### Summary of density of states near the Fermi level and transverse speed of sound for crystals that contain nickel

For 9 crystals that contain nickel we calculated the density of states near the Fermi level and transverse speed of sound with HSE06 in the unnamed code. The values are set out in the following table.

```
crystal      structure  DOS within 0.2 eV of the Fermi level (states/eV per atom)  transverse speed of sound (km/s)
Al4CoNi2Ir        Pmmm                                                      0.227                             3.557
In2Ni6C          Fm-3m                                                      0.451                             2.133
Zn2Ni6C          Fm-3m                                                      0.098                             3.128
AlNiCuIr          Pmmm                                                      0.301                             2.806
NbAl5Ni2        I4/mmm                                                      0.182                             4.325
Ti2NiW          P4/mmm                                                      0.620                             2.484
TiNi3       Cu3Au type                                                      0.257                             3.502
Nb2NiSi2          Immm                                                      0.190                             4.415
Al4CoNi2Rh        Pmmm                                                      0.250                             3.732
```

Of the crystals listed, Nb2NiSi2 has the highest transverse speed of sound (4.415 km/s) and In2Ni6C the lowest (2.133 km/s). Crystals whose transverse speed of sound is higher mostly show a lower density of states near the Fermi level. Compare Al4CoNi2Rh with Zn2Ni6C: transverse speed of sound 3.732 km/s against 3.128 km/s, density of states near the Fermi level 0.250 states/eV per atom against 0.098 states/eV per atom. Here the higher transverse speed of sound comes with a higher density of states near the Fermi level, contrary to the tendency.